Crystals with the hcp structure: mean nearest-neighbour distance, basal-plane Drude plasma energy, basal-plane product of resistivity and mean free path and lattice parameter c

For 8 crystals with the hcp structure, the following table gives the mean nearest-neighbour distance, basal-plane Drude plasma energy, basal-plane product of resistivity and mean free path and lattice parameter c as calculated with AM05 in VASP.

\begin{tabular}{lrrrr}
\hline
crystal & mean nearest-neighbour distance (Å) & basal-plane Drude plasma energy (eV) & basal-plane product of resistivity and mean free path (×10⁻¹⁶ Ω m²) & c (Å) \\
\hline
Sr & 4.211 & 2.19 & 41.19 & 7.011 \\
Y & 3.494 & 3.44 & 14.64 & 5.609 \\
Ti & 2.843 & 3.87 & 12.44 & 4.595 \\
Be & 2.208 & 6.22 & 16.41 & 3.559 \\
Mg & 3.170 & 7.45 & 9.80 & 5.146 \\
Tc & 2.681 & 7.75 & 5.48 & 4.348 \\
Os & 2.663 & 8.09 & 6.40 & 4.301 \\
Ru & 2.624 & 8.58 & 5.11 & 4.234 \\
\hline
\end{tabular}

The sequence by mean nearest-neighbour distance and the sequence by lattice parameter c agree for all crystals in the table. Sr has the largest mean nearest-neighbour distance in the table, 4.211 Å, and Be has the smallest, 2.208 Å.